Bulk modulus and longitudinal speed of sound for a set of crystals of space group Pm

Values of bulk modulus and longitudinal speed of sound were computed with PET-MAD-S 1.6 in UPET 0.3.1 for 17 crystals of space group Pm. They are listed below.

| crystal | bulk modulus (GPa) | longitudinal speed of sound (km/s) |
|---|---|---|
| HfTiSiGe | 130 | 5.4 |
| Al2Ga2P3N | 99 | 7.2 |
| ZrSi3Ge2N8 | 190 | 7.4 |
| Si7SnC8 | 202 | 10.4 |
| Si4GePb2C5 | 135 | 6.2 |
| WSiC2 | 236 | 6.5 |
| Si3CN4 | 140 | 9.7 |
| Ti3TaSi4 | 150 | 6.8 |
| NbV2CN2 | 262 | 8.6 |
| YScAlInN4 | 193 | 7.6 |
| TaNbAsP | 164 | 5.6 |
| Zn4TeSeS2 | 63 | 4.5 |
| Al4In2As5P | 65 | 5.1 |
| Ga5In3C6 | 109 | 5.4 |
| Y2Sc3Al2InN8 | 188 | 8.0 |
| Cu2AgSn | 100 | 3.9 |
| NbAl3Cu3Mo | 140 | 5.8 |

With 262 GPa, NbV2CN2 has the highest bulk modulus in the table, while Zn4TeSeS2 has the lowest, 63 GPa. A higher bulk modulus usually goes together with a higher longitudinal speed of sound in this table. The trend is broken by WSiC2 and Si3CN4. With 236 GPa, WSiC2 has a higher bulk modulus than Si3CN4 with 140 GPa, but the longitudinal speed of sound of WSiC2 (6.5 km/s) is lower than that of Si3CN4 (9.7 km/s). For the 3 crystals that contain phosphorus, the mean bulk modulus is 109 GPa. The rest have a mean of 160 GPa.